Density and mean nearest-neighbour distance computed for crystals of four elements

This table contains calculated values of density and mean nearest-neighbour distance for 10 crystals of four elements. The calculations used PBEsol and were carried out in VASP. The mean atomic mass is not a calculated result. It follows directly from the chemical formula.

| crystal | density (g/cm³) | mean atomic mass (u) | mean nearest-neighbour distance (Å) |
|---|---|---|---|
| ZnInCdPd (P4mm) | 9.46 | 99.8 | 2.81 |
| Li2TaAgO4 (P-6m2) | 5.96 | 45.8 | 2.00 |
| K3NaAg8S6 (Cm) | 5.11 | 66.4 | 2.62 |
| ZnCd4SeS4 (Cm) | 4.95 | 72.2 | 2.46 |
| BeCd3TeSe3 (P3m1) | 5.53 | 88.8 | 2.51 |
| Al3B2Sb3As2 (R3m) | 4.58 | 61.8 | 2.36 |
| NaAuRe2O8 (I-4) | 7.32 | 60.0 | 1.87 |
| Al2Ga2SbAs3 (Pm) | 4.62 | 67.5 | 2.48 |
| Zr2GeSnO8 (P2/m) | 5.87 | 41.8 | 2.00 |
| ZrTi2WN4 (P-3m1) | 8.61 | 53.4 | 2.15 |

The largest value of mean nearest-neighbour distance is found for ZnInCdPd, the smallest for NaAuRe2O8. The two values are 2.81 Å and 1.87 Å. On the whole, mean nearest-neighbour distance follows mean atomic mass. Entries with a higher mean atomic mass mostly show a larger mean nearest-neighbour distance. The tendency does not hold for ZnCd4SeS4 compared with K3NaAg8S6. Although the mean atomic mass of ZnCd4SeS4 is higher (72.2 u against 66.4 u), its mean nearest-neighbour distance, 2.46 Å, is smaller than the 2.62 Å of K3NaAg8S6.